The table lists the volume per atom, elastic constant C11, Poisson's ratio and Young's modulus of 10 crystals that contain gold. All values were calculated with PET-OMAD-S in UPET.

| crystal | volume per atom (Å³) | C11 (GPa) | Poisson's ratio | Young's modulus (GPa) |
|---|---|---|---|---|
| InAuP2 (R3m) | 22.772 | 108.75 | 0.43 | 33.5 |
| AgAuI2 (P3m1) | 33.027 | 48.22 | 0.43 | 16.6 |
| MgZnAu6 (P4/mmm) | 16.455 | 165.63 | 0.41 | 74.1 |
| YInAu2 (Heusler) | 20.365 | 120.47 | 0.38 | 70.6 |
| CuAu (P4/mmm) | 14.184 | 201.78 | 0.38 | 112.2 |
| Li2AgAu (Heusler) | 14.567 | 62.72 | 0.37 | 44.5 |
| AuSbTeSe (R3m) | 24.223 | 112.00 | 0.37 | 61.4 |
| InAg2Au (P-3m1) | 18.133 | 137.51 | 0.37 | 83.0 |
| ScAu2 (I4/mmm) | 17.799 | 155.19 | 0.32 | 135.9 |
| CaAuBi (half-Heusler) | 26.675 | 86.18 | 0.28 | 72.4 |

In this table, the elastic constant C11 of CuAu is the highest, at 201.78 GPa. That of AgAuI2 is the lowest, at 48.22 GPa. The elastic constant C11 and the Young's modulus tend to rise together. A higher elastic constant C11 usually goes with a higher Young's modulus. AuSbTeSe and CaAuBi break the pattern. The elastic constant C11 is 112.00 GPa for AuSbTeSe and 86.18 GPa for CaAuBi. The Young's modulus is 61.4 GPa for AuSbTeSe and 72.4 GPa for CaAuBi, so that of AuSbTeSe is lower. Among these crystals, 3 contain silver. Their mean elastic constant C11 is 82.82 GPa. For the rest it is 135.71 GPa.